### Crystals of space group R-3 that contain oxygen: lattice parameter a and minimum direct gap

The table lists the lattice parameter a and minimum direct gap of 12 crystals of space group R-3 that contain oxygen, calculated with optB88-vdW in SIESTA. No calculation is needed for the mean atomic mass, which follows from the formula.

| crystal | a (Å) | mean atomic mass (u) | minimum direct gap (eV) |
|---|---|---|---|
| SiSn3O8 | 7.027 | 43 | 0.7 |
| Ba2TaBiO6 | 6.157 | 76 | 2.7 |
| NaBiO3 | 5.744 | 56 | 0.9 |
| LiBiO3 | 5.597 | 53 | 0.8 |
| KNbO3 | 5.493 | 36 | 3.9 |
| NaNbO3 | 5.379 | 33 | 3.9 |
| CaTiO3 | 5.322 | 27 | 3.7 |
| CdTiO3 | 5.300 | 42 | 3.0 |
| LiNbO3 | 5.239 | 30 | 3.8 |
| TiZnO3 | 5.120 | 32 | 3.1 |
| Li2MoGeO6 | 5.092 | 28 | 2.4 |
| MgGeO3 | 5.049 | 29 | 3.4 |

Lattice parameter a: maximum 7.027 Å (SiSn3O8), minimum 5.049 Å (MgGeO3). Mean atomic mass and lattice parameter a mostly rise together: a higher mean atomic mass usually means a larger lattice parameter a. An exception: the mean atomic mass of TiZnO3 is higher than that of CaTiO3 (32 u against 27 u), but its lattice parameter a is smaller (5.120 Å against 5.322 Å).